Calculations with PBEsol in VASP yielded the elastic constant C12, electronic permittivity and effective hole mass of 10 crystals that contain zirconium, which are listed below.

\begin{tabular}{lrrr}
\hline
crystal & C12 (GPa) & electronic relative permittivity & hole mass (mₑ) \\
\hline
ZrSiGeSnO8 (I-4m2) & 62 & 4.3 & 2.428 \\
ZrHfGe2O8 (I-4m2) & 81 & 4.4 & 2.329 \\
ZrCO4 (I4\_1/amd) & 28 & 4.6 & 2.168 \\
Mg2ZrO4 (I-42d) & 56 & 3.3 & 1.631 \\
Lu2Zr2O7 (Fd-3m) & 107 & 4.9 & 1.216 \\
ZrCoBi (half-Heusler) & 70 & 20.1 & 1.189 \\
ZrTiCo2P2 (P-4m2) & 123 & 18.1 & 1.095 \\
La2ZrPbO6 (R-3) & 109 & 5.3 & 0.872 \\
MgZrInIr (F-43m) & 129 & 20.2 & 0.560 \\
ZrTiPb2O6 (P4/mmm) & 137 & 7.7 & 0.431 \\
\hline
\end{tabular}

The effective hole mass tends to be smaller where the elastic constant C12 is higher, although the trend is not strict. One departure from the trend involves ZrSiGeSnO8 and ZrCO4: ZrSiGeSnO8 has the higher elastic constant C12 of the two (62 GPa versus 28 GPa) but the larger effective hole mass (2.428 mₑ versus 2.168 mₑ). The elastic constant C12 is highest for ZrTiPb2O6 (137 GPa) and lowest for ZrCO4 (28 GPa).